**Calculated distance to the site's neighbours and change in volume per atom for point defects in crystals that contain indium**

The table lists the distance to the site's neighbours and change in volume per atom of 12 point defects in crystals that contain indium. All values were calculated with PET-OMAD-S in UPET 0.3.1.

\begin{tabular}{lrrrr}
\hline
crystal & crystal structure & defect & mean distance to neighbours (Å) & change in volume (\%) \\
\hline
InAu2Bi & P-6m2 & 25\% Ag & 2.879 & -1.37 \\
ScInN2 & P4/mmm & Ti-doped, cell of 32 atoms & 2.181 & -1.05 \\
AlGaInAs3 & P3m1 & 25\% Zn & 2.457 & -0.34 \\
In4Sn3Pb & I-42m & Bi-doped, cell of 32 atoms & 3.137 & -0.04 \\
Al2GaIn2Sb5 & Imm2 & Sn-doped, cell of 30 atoms & 2.822 & 0.15 \\
InAs & R-3m & 12.5\% Sn, +0.8\% biaxial strain in the (111) plane & 2.834 & 0.23 \\
CaIn2 & P6\_3/mmc & La-doped, cell of 36 atoms & 3.493 & 0.46 \\
GaIn2As3 & P3m1 & 16.7\% Ge & 2.526 & 0.48 \\
La3InN & Pm-3m & 25\% C & 2.570 & 1.41 \\
CuInS2 & I-42d & 10\% Cd & 2.521 & 1.99 \\
TaInSe2S2 & P2\_1/c & 25\% As & 2.564 & 2.20 \\
Li4InAgSn2 & R-3m & Pb-doped, cell of 32 atoms & 2.926 & 3.12 \\
\hline
\end{tabular}

In this table, no clear relation is seen between change in volume per atom and distance to the site's neighbours. Of all entries, the distance to the site's neighbours of La-doped CaIn2 is largest (3.493 Å). That of Ti-doped ScInN2 is smallest (2.181 Å).